# Poisson's ratio and lattice parameter b of crystals of space group C2/m that contain sulfur

For 7 crystals of space group C2/m that contain sulfur, the Poisson's ratio and lattice parameter b were computed at the SevenNet-0+D3(BJ) level with SevenNet. The table gives the results. The mean atomic mass is not a result of the calculations. It follows directly from the formula.

| crystal | Poisson's ratio | b (Å) | mean atomic mass (u) |
|---|---|---|---|
| ZrHf4S10 | 0.27 | 3.61 | 75.05 |
| Hf2SnS6 | 0.27 | 3.63 | 74.23 |
| PtSn2S6 | 0.30 | 3.64 | 69.43 |
| Sn3Se2S4 | 0.26 | 3.72 | 71.37 |
| Sn3Se4S2 | 0.30 | 3.79 | 81.79 |
| Sn2Se3S | 0.32 | 3.81 | 84.40 |
| Bi4Se3S3 | 0.34 | 4.09 | 116.90 |

The table shows a tendency for the lattice parameter b to rise along with the Poisson's ratio. An exception appears between ZrHf4S10 (Poisson's ratio 0.27, lattice parameter b 3.61 Å) and Sn3Se2S4 (Poisson's ratio 0.26, lattice parameter b 3.72 Å). The Poisson's ratio is higher for ZrHf4S10, but its lattice parameter b is smaller. Crystals that contain selenium (4 in the table) reach a mean Poisson's ratio of 0.30, compared with 0.28 for the rest.